Calculated ionisation energy, band gap and electron affinity for films that contain lead

This table covers 11 films that contain lead. For each, the ionisation energy, band gap and electron affinity were computed with PBE. PySCF was used. Before these calculations, the structures had been relaxed with PBEsol.

```
crystal          crystal structure    film  ionisation energy (eV)  band gap (eV)  electron affinity (eV)
PbSe(110)                rock salt  17.5 Å                    4.60           0.69                     3.9
Pb3TeSe2(110)               I4/mmm   9.3 Å                    4.39           0.62                     3.8
Pb3TeSeS(100)                 I4mm   4.4 Å                    4.83           1.34                     3.5
PbS(001)                 rock salt   8.8 Å                    4.35           0.88                     3.5
SnPbTeSe(11-20)                R3m   6.6 Å                    4.39           0.35                     4.0
CsPbBr3(010)                  Pnma   6.8 Å                    5.88           3.50                     2.4
SnPbTeS(11-20)                 R3m   4.3 Å                    4.50           1.16                     3.3
Pb2TeS(11-20)                 P3m1   6.5 Å                    4.55           0.45                     4.1
SnPb2TeSe2(100)               Imm2   8.7 Å                    4.33           0.52                     3.8
Pb2SeS(100)                 Pmn2_1   8.6 Å                    4.43           1.01                     3.4
SnPbSe2(11-20)                R-3m   8.5 Å                    4.51           0.82                     3.7
```

At the top of the range in band gap stands CsPbBr3(010), with 3.50 eV. At the bottom stands SnPbTeSe(11-20), with 0.35 eV. When the crystals are compared, a larger band gap is usually matched by a smaller electron affinity. PbSe(110) is an exception. Its band gap is larger than that of SnPb2TeSe2(100) (0.69 eV against 0.52 eV). Yet its electron affinity, 3.9 eV, is larger than that of SnPb2TeSe2(100), 3.8 eV.